Computed lattice parameter a, density and band gap of crystals with the cubic perovskite structure

The table below lists the lattice parameter a, density and band gap of 7 crystals with the cubic perovskite structure, calculated with PBE+U in the unnamed code. The column with the mean atomic mass was not calculated in the simulations but taken from the formula of each crystal.

| crystal | a (Å) | density (g/cm³) | mean atomic mass (u) | band gap (eV) |
|---|---|---|---|---|
| YTiO3 | 3.90 | 5.2 | 37.0 | 0.000 |
| SnPbO3 | 4.12 | 8.9 | 74.8 | 1.044 |
| PbTiO3 | 3.97 | 8.0 | 60.6 | 2.020 |
| PbZrO3 | 4.19 | 7.8 | 69.3 | 2.334 |
| YScO3 | 4.01 | 4.7 | 36.4 | 2.385 |
| HfPbO3 | 4.17 | 10.0 | 86.7 | 2.393 |
| YAlO3 | 3.71 | 5.3 | 32.8 | 2.860 |

The lattice parameter a ranges from 3.71 Å for YAlO3 to 4.19 Å for PbZrO3. If you compare the lattice parameter a and the mean atomic mass column, you will see that a larger lattice parameter a mostly goes with a higher mean atomic mass. One exception is PbZrO3, whose lattice parameter a of 4.19 Å is larger than the 4.12 Å of SnPbO3, whilst its mean atomic mass, 69.3 u, is lower than 74.8 u. Averaged over the 4 crystals that contain lead, the lattice parameter a comes to 4.11 Å. The other crystals average 3.87 Å.